Debye temperature, band gap and mean nearest-neighbour distance of crystals of three elements

The table below lists the Debye temperature, band gap and mean nearest-neighbour distance of 11 crystals of three elements, all calculated with revPBE in SIESTA 5.4.2.

| crystal | structure | elastic Debye temperature (K) | band gap (eV) | mean nearest-neighbour distance (Å) |
|---|---|---|---|---|
| InBN2 | P-4m2 | 625.86 | 0.8 | 1.806 |
| Al2NiCu | P4/mmm | 463.43 | 0.0 | 2.533 |
| ScInO3 | cubic perovskite | 398.24 | 0.0 | 2.213 |
| Al3SbAs2 | Imm2 | 345.62 | 1.2 | 2.540 |
| LiBiO3 | R-3 | 248.52 | 0.8 | 2.172 |
| K4HgAs2 | R-3m | 153.66 | 0.9 | 3.045 |
| SnSiO3 | cubic perovskite | 663.98 | 0.5 | 2.024 |
| CdPbSe2 | R-3m | 190.25 | 0.6 | 2.979 |
| CsHg4As3 | P4/mmm | 107.67 | 0.0 | 2.927 |
| ZnSiN2 | P3m1 | 639.55 | 0.6 | 1.802 |
| Cu3AgCl4 | P-43m | 119.05 | 0.8 | 2.427 |

Among the crystals listed, SnSiO3 has the highest Debye temperature, at 663.98 K, while CsHg4As3 has the lowest, at 107.67 K. Crystals with a larger mean nearest-neighbour distance tend to have a lower Debye temperature, although the trend is not without exceptions.

A case that does not fit is the comparison of Al2NiCu (mean nearest-neighbour distance 2.533 Å, Debye temperature 463.43 K) with LiBiO3 (mean nearest-neighbour distance 2.172 Å, Debye temperature 248.52 K), where the larger mean nearest-neighbour distance is accompanied by a higher Debye temperature. Likewise, Al3SbAs2 has a larger mean nearest-neighbour distance than Cu3AgCl4 (2.540 Å and 2.427 Å, respectively), but a higher Debye temperature (345.62 K and 119.05 K). The 3 crystals that contain arsenic have a mean Debye temperature of 202.32 K, compared with 418.61 K for the others.

It is known that revPBE usually gives band gaps smaller than those measured.